## Calculated effective hole mass, ionisation energy and electron affinity of sheets that contain sulfur

The table lists the effective hole mass, ionisation energy and electron affinity of 7 sheets that contain sulfur, calculated with PBE in GPAW 26.7.0. Structure relaxation had been done separately with PBE+D3(BJ).

\begin{tabular}{lrrrr}
\hline
crystal & form & hole mass (mₑ) & ionisation energy (eV) & electron affinity (eV) \\
\hline
Ga2SeS & 2 layers & 3.366 & 5.83 & 4.0 \\
MoS2 & 2 layers & 0.948 & 5.48 & 4.3 \\
WSeS & 2 layers & 0.917 & 4.47 & 3.4 \\
WS2 & 2 layers & 0.883 & 5.28 & 3.9 \\
Sn3Se4S2 & single layer & 0.756 & 5.83 & 5.0 \\
HfSeS & 5 layers & 0.214 & 5.67 & 5.1 \\
Hf3Se2S4 & 2 layers & 0.207 & 5.88 & 5.2 \\
\hline
\end{tabular}

Ga2SeS has the largest effective hole mass in the set, 3.366 mₑ, while Hf3Se2S4 has the smallest effective hole mass, 0.207 mₑ. As a tendency, the electron affinity and the effective hole mass move in opposite directions. The tendency does not hold for Ga2SeS and WSeS. Although Ga2SeS has a larger electron affinity, 4.0 eV against 3.4 eV, its effective hole mass of 3.366 mₑ is larger than the 0.917 mₑ of WSeS.